Computed density of states near the Fermi level and Fermi velocity for crystals of space group P-3m1

The density of states near the Fermi level and Fermi velocity of the 7 crystals of space group P-3m1 in the following table are calculated values, obtained with WC as implemented in FLEUR. Before these calculations, all structures were relaxed with PBEsol. The mean atomic mass needs no calculation of the crystal and is obtained from the formula alone.

| crystal | DOS within 0.2 eV of the Fermi level (states/eV per atom) | mean Fermi velocity (×10⁵ m/s) | mean atomic mass (u) |
|---|---|---|---|
| RuMo | 0.9 | 4.442 | 98.5 |
| CoNiSe2 | 0.8 | 3.294 | 68.9 |
| VMnAs2 | 0.8 | 2.650 | 63.9 |
| TaMoN2 | 0.4 | 6.146 | 76.2 |
| HfCrN2 | 0.3 | 3.476 | 64.6 |
| HfMoN2 | 0.3 | 3.895 | 75.6 |
| HfWN2 | 0.2 | 4.250 | 97.6 |

The Fermi velocity and the mean atomic mass tend to rise together: where the Fermi velocity is higher, the mean atomic mass is mostly higher too. The tendency does not hold for every pair. TaMoN2 has the higher Fermi velocity (6.146 ×10⁵ m/s against 4.442 ×10⁵ m/s for RuMo), yet its mean atomic mass of 76.2 u is lower than that of RuMo, at 98.5 u.

At one end of the range stands TaMoN2, whose Fermi velocity of 6.146 ×10⁵ m/s is the highest in the table, and at the other end VMnAs2, with 2.650 ×10⁵ m/s. For the 3 crystals that contain molybdenum, the mean Fermi velocity comes to 4.828 ×10⁵ m/s, and for the others to 3.417 ×10⁵ m/s.